## Values of distance to the site's neighbours and density of states near the Fermi level in a set of point defects in crystals that contain carbon

All entries in the table come from PBEsol calculations in GPAW 26.7.0 and give the distance to the site's neighbours and density of states near the Fermi level of 9 point defects in crystals that contain carbon.

| crystal | crystal structure | defect | mean distance to neighbours (Å) | DOS within 0.4 eV of the Fermi level (states/eV per atom) |
|---|---|---|---|---|
| WMoC2 | Pmm2 | 6.25% B | 2.2071 | 0.241 |
| Si3Ge5Sn3C | P3m1 | Sb-doped, cell of 36 atoms | 2.6658 | 0.178 |
| Ge2PbC3 | – | 12.5% In, sheet | 2.0989 | 0.243 |
| Ta2C | CdI2 type | W-doped, cell of 27 atoms | 2.1440 | 0.295 |
| Si8Ge7C | Amm2 | 7.14% Sb | 2.5501 | 0.080 |
| HfC | I4/mmm | 25% Sc, +0.5% biaxial strain in the (001) plane | 2.3184 | 0.266 |
| TaC | rock salt | Mn-doped, cell of 32 atoms | 2.1737 | 0.363 |
| Si2GeC | Cmm2 | 12.5% As | 2.3654 | 0.091 |
| WC | WC type | Hf-doped, cell of 36 atoms | 2.2646 | 0.239 |

- A larger distance to the site's neighbours mostly goes with a lower density of states near the Fermi level, though not in every case.
- Exceptions exist. One is HfC with 25% Sc, whose distance to the site's neighbours of 2.3184 Å is larger than the 2.2071 Å of WMoC2 with 6.25% B, while its density of states near the Fermi level of 0.266 states/eV per atom is higher than the 0.241 states/eV per atom of WMoC2 with 6.25% B.
- A mean distance to the site's neighbours of 2.5271 Å holds for the 3 crystals that contain silicon, compared with 2.2011 Å for the remaining ones.
- The largest distance to the site's neighbours in the table belongs to Sb-doped Si3Ge5Sn3C (2.6658 Å), the smallest distance to the site's neighbours to Ge2PbC3 with 12.5% In (2.0989 Å).